Table: elastic constant C13, longitudinal speed of sound, Poisson's ratio and density of crystals of space group P3m1

Calculated values of elastic constant C13, longitudinal speed of sound, Poisson's ratio and density for 11 crystals of space group P3m1 are given below. All runs used MACE-MPA-0 in MACE.

```
crystal     C13 (GPa)  longitudinal speed of sound (km/s)  Poisson's ratio  density (g/cm³)
AlGaTlP3        49.37                               4.953            0.332            4.762
Al2GaB3Sb6      52.07                               4.451            0.322            5.171
Ga3SbAs2        26.81                               4.096            0.282            5.176
TiAlRh          66.26                               4.661            0.360            6.498
MgHg3S2O2       55.74                               3.224            0.387            7.213
InCuSnBi        34.08                               2.522            0.374            7.963
Fe2NiCu         79.21                               4.990            0.348            8.197
TaAlN2         164.15                               6.197            0.359            8.298
TiTa2Co8W      154.39                               5.128            0.345           11.787
Nb3W2Mo        232.53                               5.574            0.365           12.124
Co2PtRh        135.10                               5.126            0.324           12.983
```

The density ranged from 4.762 g/cm³ for AlGaTlP3 up to 12.983 g/cm³ for Co2PtRh. In most cases, a crystal with a higher density also showed a higher elastic constant C13.

One case ran the other way: Ga3SbAs2, with the higher density (5.176 g/cm³ against 4.762 g/cm³ for AlGaTlP3), had an elastic constant C13 of 26.81 GPa, lower than the 49.37 GPa of AlGaTlP3. The comparison of InCuSnBi with Al2GaB3Sb6 likewise gave an exception. With 7.963 g/cm³, InCuSnBi had the higher density (5.171 g/cm³ for Al2GaB3Sb6), but its elastic constant C13 (34.08 GPa) was lower than that of Al2GaB3Sb6 (52.07 GPa). Mean density: 5.036 g/cm³ for the 3 crystals that contain gallium, 9.383 g/cm³ for the others. The density of Fe2NiCu (8.197 g/cm³) was close to that of TaAlN2 (8.298 g/cm³). Their elastic constant C13 still differed clearly, at 79.21 GPa against 164.15 GPa. Not all of these crystals have necessarily been made. Some exist only on paper, and the calculations did not decide the question.